# Calculated maximum shift of a host atom, defect formation energy and outward shift of the neighbours for point defects in crystals that contain copper

This page collects 12 point defects in crystals that contain copper together with their maximum shift of a host atom, defect formation energy and outward shift of the neighbours, which we calculated with PBE using GPAW.

```
crystal     crystal structure                                                                        defect  max. shift of a host atom (Å)  defect formation energy (eV)  mean outward shift of neighbours (Å)
CaCuF4                 I4/mcm                                           Ca-on-Cu antisite, cell of 24 atoms                           0.21                          -6.4                                 0.206
Cr4AlCuS8               F-43m                           S vacancy (next to 3 Cr and 1 Cu), cell of 27 atoms                           0.52                           3.0                                 0.205
CuP2                   P2_1/c                                            P-on-Cu antisite, cell of 24 atoms                           0.30                           2.1                                 0.118
AlGaCu2S4               P-3m1                                                  Al vacancy, cell of 31 atoms                           0.41                           5.2                                 0.083
GaCuSe2                 I-42d                                           Cu-on-Se antisite, cell of 32 atoms                           0.30                           2.8                                 0.025
InCuGeS4                  I-4                                           Cu-on-Ge antisite, cell of 35 atoms                           0.10                           2.2                                 0.002
Al2Cu               CdI2 type                                                  Cu vacancy, cell of 26 atoms                           0.08                           0.8                                -0.013
MgCu2             cubic Laves                                                  Mg vacancy, cell of 23 atoms                           0.21                           1.1                                -0.016
Be4AlCu                  Imm2  Be-on-Al antisite, −4.5% biaxial strain in the (110) plane, cell of 36 atoms                           0.06                          -0.2                                -0.039
Cu3Au              Cu3Au type                                                  Au vacancy, cell of 31 atoms                           0.07                           1.3                                -0.074
Cu2ZnSnSe4                I-4                                           Cu-on-Sn antisite, cell of 32 atoms                           0.18                           1.1                                -0.178
NaCuSe                   Cmme         Se vacancy, +0.8% biaxial strain in the (110) plane, cell of 23 atoms                           1.20                           2.3                                -0.286
```

The largest maximum shift of a host atom in the table belongs to the Se vacancy in NaCuSe (1.20 Å), and the smallest to the Be-on-Al antisite in Be4AlCu (0.06 Å). The maximum shift of a host atom and the defect formation energy broadly move together here, with a larger maximum shift of a host atom typically paired with a higher defect formation energy. One exception to this is the Ca-on-Cu antisite in CaCuF4, which has a larger maximum shift of a host atom than the Au vacancy in Cu3Au (0.21 Å against 0.07 Å), yet its defect formation energy of -6.4 eV is lower than the 1.3 eV of the Au vacancy in Cu3Au. Likewise, the Mg vacancy in MgCu2 has a larger maximum shift of a host atom than the Cu-on-Ge antisite in InCuGeS4, with 0.21 Å against 0.10 Å, and still its defect formation energy of 1.1 eV is lower than the 2.2 eV found for the Cu-on-Ge antisite in InCuGeS4. Splitting the table helps here: the 3 crystals that contain selenium reach a mean maximum shift of a host atom of 0.56 Å, and the remaining ones 0.22 Å. We consider only neutral defects, with energies taken for atoms exchanged with the pure elements.